## Shear modulus, elastic constant C12, transverse speed of sound and elastic constant C11 of crystals of three elements

We run rev-vdW-DF2 calculations in VASP on 8 crystals of three elements and collect their shear modulus, elastic constant C12, transverse speed of sound and elastic constant C11 in the table below.

```
crystal     structure  shear modulus (GPa)  C12 (GPa)  transverse speed of sound (km/s)  C11 (GPa)
FeRu2Sn       Heusler                   91     166.69                               2.9        305
Ta3AlC          Pm-3m                    7     206.07                               0.8        228
ScNiSb   half-Heusler                   68      60.57                               3.2        203
ScPtSb   half-Heusler                   54      88.73                               2.4        177
ScPdSb   half-Heusler                   47      80.74                               2.6        153
Sr2MgS3         P-3m1                   33      39.69                               3.1         95
Sn2TeSe        P4/mmm                   28      50.30                               2.1         82
CsLiSe         P4/nmm                   13      11.27                               1.8         41
```

Shear modulus and transverse speed of sound tend to move together here: a higher shear modulus usually comes with a higher transverse speed of sound. Take ScPtSb and Sr2MgS3. The shear modulus of ScPtSb is higher, 54 GPa against 33 GPa, but its transverse speed of sound, 2.4 km/s, is lower than that of Sr2MgS3, 3.1 km/s.

Of all these crystals, Ta3AlC shows the lowest transverse speed of sound at 0.8 km/s, while ScNiSb reaches 3.2 km/s, the highest transverse speed of sound here. ScNiSb 3.2 km/s, ScPdSb 2.6 km/s, ScPtSb 2.4 km/s: we swap one element for the next one down its group, and the transverse speed of sound goes down at every step.